The electron affinity, surface energy, ionisation energy and minimum direct gap given below for 7 films with (010) faces that contain nitrogen come from calculations with r2SCAN in VASP 6.6.1.

```
crystal,crystal structure,film,electron affinity (eV),surface energy (J/m²),ionisation energy (eV),minimum direct gap (eV)
CaCd2C3N6(010),C2/m,5.3 Å,2.643,0.572,5.4,2.862
AlGa4InN6(010),Cm,4.9 Å,4.310,1.956,5.9,1.581
YSc2AlInN5(010),Imm2,4.6 Å,2.283,0.997,3.9,1.568
BaCSNCl(010),P2_1/m,9.3 Å,1.423,0.308,5.9,4.551
AlGa3PN3(010),Cm,5.0 Å,3.833,1.187,5.5,1.698
ScAlIn2N4(010),Cm,6.8 Å,3.378,1.593,5.1,1.697
KCSN(010),Pbcm,16.4 Å,1.556,0.213,6.2,4.701
```

At one end of the range sits AlGa4InN6(010), whose surface energy is 1.956 J/m², and at the other end sits KCSN(010), with 0.213 J/m². As a rule, though not in every case, the crystals with a larger electron affinity are also those with a higher surface energy. A counterexample is CaCd2C3N6(010), whose electron affinity (2.643 eV) is larger than that of YSc2AlInN5(010) (2.283 eV) but whose surface energy (0.572 J/m²) is lower than the value for YSc2AlInN5(010) (0.997 J/m²). Taken as a group, the 3 crystals that contain carbon average 0.364 J/m² in surface energy, against 1.433 J/m² for all other entries.